Results for crystals of three elements, elastic constant C44 and elastic constant C13

All 7 crystals of three elements in the table were run through Quantum ESPRESSO with PBE to obtain their elastic constant C44 and elastic constant C13.

| crystal | structure | C44 (GPa) | C13 (GPa) |
|---|---|---|---|
| Mg4ZnSe5 | I4/m | 42 | 35 |
| Mg4ZnS5 | I4/m | 53 | 46 |
| Mg4ZnO5 | I4/m | 128 | 102 |
| Hf2SN2 | P6_3/mmc | 78 | 101 |
| TiTl2F6 | P-3m1 | 4 | 14 |
| Si5PbC6 | P31m | 126 | 51 |
| SiGeO4 | I-4 | 24 | 22 |

- Looking down the elastic constant C13 column, the values run from 14 GPa for TiTl2F6 to 102 GPa for Mg4ZnO5.
- Sorting by elastic constant C13 roughly sorts by elastic constant C44 as well, with a higher elastic constant C13 usually meaning a higher elastic constant C44.
- Not every pair follows the tendency. The elastic constant C13 of Hf2SN2 is higher than that of Si5PbC6 (101 GPa versus 51 GPa), while its elastic constant C44 of 78 GPa is lower than the 126 GPa of Si5PbC6.
- Although Mg4ZnO5 and Hf2SN2 hardly differ in elastic constant C13 (102 GPa versus 101 GPa), their elastic constant C44 values, 128 GPa and 78 GPa, are clearly different.